Using SIESTA 5.4.2, the work function and density of states near the Fermi level of 14 films with (11-20) faces were calculated with LDA. The results are tabulated below. The geometries used here were obtained from an earlier relaxation with PBE.

| crystal | crystal structure | film | work function (eV) | DOS within 0.2 eV of the Fermi level (states/eV per atom) |
|---|---|---|---|---|
| ZrMoN2(11-20) | P-6m2 | 7.5 Å | 3.6 | 0.72 |
| CoNiSi2As2(11-20) | R3m | 8.2 Å | 4.8 | 0.42 |
| FePd(11-20) | R-3m | 6.8 Å | 4.5 | 1.05 |
| TaSiC2(11-20) | R3m | 4.8 Å | 4.6 | 0.32 |
| Nb2CO(11-20) | P-6m2 | 4.5 Å | 3.6 | 0.84 |
| Ni2Cu(11-20) | CdI2 type | 6.3 Å | 4.5 | 1.58 |
| CuAuSn2(11-20) | P-3m1 | 6.5 Å | 4.5 | 0.64 |
| PdPt(11-20) | R-3m | 8.4 Å | 5.3 | 2.08 |
| MoP(11-20) | WC type | 8.1 Å | 4.6 | 0.97 |
| Y2ClF(11-20) | R3m | 3.7 Å | 2.5 | 1.10 |
| AlCu(11-20) | R-3m | 7.0 Å | 4.5 | 0.33 |
| CoNi2IrSi6Ge2(11-20) | – | 8 Å, Ir at the surface | 5.0 | 0.37 |
| TiMoN2(11-20) | P-6m2 | 5.7 Å | 4.0 | 0.73 |
| Ti2NCl(11-20) | P-6m2 | 6.0 Å | 3.3 | 0.90 |

No consistent tendency links the work function to the density of states near the Fermi level among the listed crystals. The mean density of states near the Fermi level is 0.37 states/eV per atom for the 3 crystals that contain silicon and 0.99 states/eV per atom for all others.